This table covers 8 crystals that contain magnesium. Their mean nearest-neighbour distance, elastic constant C13 and longitudinal speed of sound were obtained from calculations with SevenNet-l3i5 in SevenNet 0.13.0.

\begin{tabular}{lrrrr}
\hline
crystal & structure & mean nearest-neighbour distance (Å) & C13 (GPa) & longitudinal speed of sound (km/s) \\
\hline
MgCd2Hg3Se6 & P3m1 & 2.680 & 30.1 & 3.17 \\
Mg14AgSb & P-6m2 & 3.107 & 34.6 & 4.48 \\
MgZnCdS3 & P3m1 & 2.429 & 40.0 & 4.82 \\
MgBeSi2As4 & I-4 & 2.360 & 54.1 & 5.11 \\
MgZnSiGeP4 & I-4 & 2.324 & 57.7 & 5.92 \\
Mg4SiSnO8 & P3m1 & 1.878 & 57.2 & 6.14 \\
MgGa3InCdO8 & R3m & 2.046 & 99.4 & 6.21 \\
MgGeN2 & P3m1 & 1.891 & 70.5 & 7.27 \\
\hline
\end{tabular}

- Among the crystals listed, MgGeN2 has the highest longitudinal speed of sound, at 7.27 km/s, and MgCd2Hg3Se6 the lowest longitudinal speed of sound, at 3.17 km/s.
- Crystals with a higher longitudinal speed of sound generally have a higher elastic constant C13 as well.
- Mg4SiSnO8 has a higher longitudinal speed of sound than MgZnSiGeP4 (6.14 km/s against 5.92 km/s), yet its elastic constant C13 is lower, at 57.2 GPa against 57.7 GPa.
- Although their longitudinal speed of sound is almost equal (6.14 km/s for Mg4SiSnO8, 6.21 km/s for MgGa3InCdO8), the two crystals differ markedly in elastic constant C13, with 57.2 GPa and 99.4 GPa.